## The band gaps of crystals that contain phosphorus

For 12 crystals that contain phosphorus, the table gives the band gaps as G0W0@PBE calculations in VASP yield them. A prior relaxation with PBE+D3(BJ) supplies the crystal structures for these calculations. The formula alone determines the mean atomic mass, so this column is not a calculated result.

| crystal | structure | band gap (eV) | mean atomic mass (u) |
|---|---|---|---|
| AsPI6 | R3 | 2.7 | 108.41 |
| SiPbP2 | P3m1 | 0.6 | 74.31 |
| CuSbPCl | P3m1 | 0.6 | 62.93 |
| ScNbP2Br2 | Pm | 1.3 | 59.94 |
| LiYPCl | R3m | 2.8 | 40.57 |
| SiPCl | Ima2 | 2.7 | 31.50 |
| AlPS4 | P-42c | 4.0 | 31.03 |
| AlPS4 | I222 | 4.1 | 31.03 |
| Mg2PCl | R3m | 1.1 | 28.76 |
| AlBP2 | P-6m2 | 1.1 | 24.93 |
| Li2P3 | C2/m | 1.4 | 21.36 |
| AlB3PN3 | P3m1 | 1.4 | 16.55 |

Across the table, the mean atomic mass and the band gap appear unrelated.